This table gives the net spin moments per atom of 8 crystals that contain magnesium. The figures were calculated, using r2SCAN within the unnamed code. We take the structures as relaxed with PBEsol, a separate method from the one behind the tabulated values. Bear in mind that the mean atomic mass is a property of the formula alone and not an output of the calculations.

```
crystal	mean atomic mass (u)	net moment per atom (μB)
Mg14FeCuO16 (P4/mmm)	22.36	0.16
MgHf2CdFe4Re4 (P1)	121.83	0.62
Mg3CoO4 (Pm)	24.48	0.00
MgCdCu2O4 (Pm)	40.98	0.24
MgCo2 (P6_3/mmc)	47.39	1.04
MgMn6Sn6 (P6/mmm)	82.01	1.26
Mg14MnCuO16 (P4/mmm)	22.34	0.16
MgMnMo2N4 (P-3m1)	40.90	0.39
```

The net spin moment per atom and the mean atomic mass tend to rise together: a larger net spin moment per atom mostly goes with a higher mean atomic mass. One case running against this is Mg14MnCuO16, whose net spin moment per atom (0.16 μB) exceeds that of Mg3CoO4 (0.00 μB) while its mean atomic mass (22.34 u) is lower than that of Mg3CoO4 (24.48 u). If we separate out the 4 crystals that contain oxygen, their mean net spin moment per atom comes to 0.14 μB, compared with 0.83 μB for the rest. Some of these crystals exist only on paper, and calculations of this kind do not show whether all of them can be made.